Computed electron affinity, band gap and ionisation energy for films with (100) faces that contain phosphorus

Calculated values of the electron affinity, band gap and ionisation energy for 8 films with (100) faces that contain phosphorus are summarized below. The calculations used LDA as implemented in CP2K. The calculations start from structures that had been relaxed with r2SCAN.

```
crystal,crystal structure,film,electron affinity (eV),band gap (eV),ionisation energy (eV)
Ga5As3P2(100),Imm2,5.9 Å,4.97,0.3,5.284
In3As2P(100),Imm2,6.4 Å,4.65,0.5,5.149
In3SbAsP(100),Imm2,8.7 Å,4.28,0.5,4.822
In5As4P(100),I-4m2,8.6 Å,4.23,0.8,5.044
In5Sb3P2(100),Imm2,8.9 Å,4.07,0.9,4.965
AlInP2(100),P-4m2,18.0 Å,4.43,1.0,5.433
Ga2In3P5(100),C2,18.0 Å,3.71,1.0,4.735
Al2InP3(100),Imm2,7.9 Å,4.33,1.4,5.772
```

The ionisation energy and the electron affinity broadly rise together: a higher ionisation energy usually goes with a larger electron affinity. Compared with Ga5As3P2(100), Al2InP3(100) has a higher ionisation energy (5.772 eV versus 5.284 eV) but an electron affinity that is smaller (4.33 eV versus 4.97 eV), contrary to the general tendency. The highest ionisation energy in the table belongs to Al2InP3(100) (5.772 eV), and the lowest to Ga2In3P5(100) (4.735 eV).